This table gives calculated Poisson's ratio, Young's modulus and density for 8 crystals that contain nitrogen. The method is PBEsol, and the program is the unnamed code.

| crystal | structure | Poisson's ratio | Young's modulus (GPa) | density (g/cm³) |
|---|---|---|---|---|
| ScAl3N4 | P-43m | 0.31 | 208.84 | 3.319 |
| MgSn3C4N8 | R-3m | 0.34 | 66.76 | 3.873 |
| AlGaInN3 | Cc | 0.28 | 229.97 | 5.738 |
| HfZnGa2N4 | I-42m | 0.33 | 178.45 | 7.421 |
| Nb3CN2 | Amm2 | 0.27 | 409.16 | 7.679 |
| Hf2TiMoN4 | I4/mmm | 0.28 | 394.67 | 10.950 |
| Hf2VCN2 | P3m1 | 0.23 | 438.89 | 11.613 |
| TaWMo2N4 | Amm2 | 0.28 | 490.35 | 12.557 |

- Of all entries, TaWMo2N4 shows the highest density and ScAl3N4 the lowest density.
- The density and the Young's modulus tend to rise together: a higher density usually comes with a higher Young's modulus.
- Compare MgSn3C4N8 with ScAl3N4: a higher density for MgSn3C4N8 (3.873 g/cm³ against 3.319 g/cm³) comes with a lower Young's modulus (66.76 GPa against 208.84 GPa).

Not all of these crystals are necessarily accessible. Calculations like these cannot decide that, and some structures exist only on paper.